## Calculated electron affinity and surface energy of films that contain lead

The table lists the electron affinity and surface energy of 11 films that contain lead, calculated with r2SCAN in VASP.

```
crystal            crystal structure    film  electron affinity (eV)  surface energy (J/m²)
Cd2Pb3Se5(010)                  C2/m   9.0 Å                     3.6                  0.268
Mg3SnPb2Se6(010)                C2/m  12.4 Å                     3.3                  0.428
ZnPbS2(11-20)                    R3m   7.8 Å                     3.3                  0.309
Ca2PbO4(010)                    Pbam   4.9 Å                     2.9                  1.276
PbSnS2(010)                     Amm2   6.1 Å                     3.9                  0.453
GePbC(11-20)                   P-3m1   3.9 Å                     4.5                  0.782
PbSe2(100)                    I4/mcm   9.6 Å                     4.7                  0.380
Pb2TeSe(001)                    C2/m   7.3 Å                     3.7                  0.390
PbO2(100)                     rutile   7.5 Å                     7.1                  0.947
Pb4TeSeS2(100)                  C2/m   7.0 Å                     4.7                  0.588
RbPb2AsBr2(11-20)              P-6m2   6.4 Å                     3.8                  0.321
```

PbO2(100) has the largest electron affinity in the table (7.1 eV), and Ca2PbO4(010) has the smallest electron affinity (2.9 eV). Sorting by the surface energy gives no recognizable order in the electron affinity.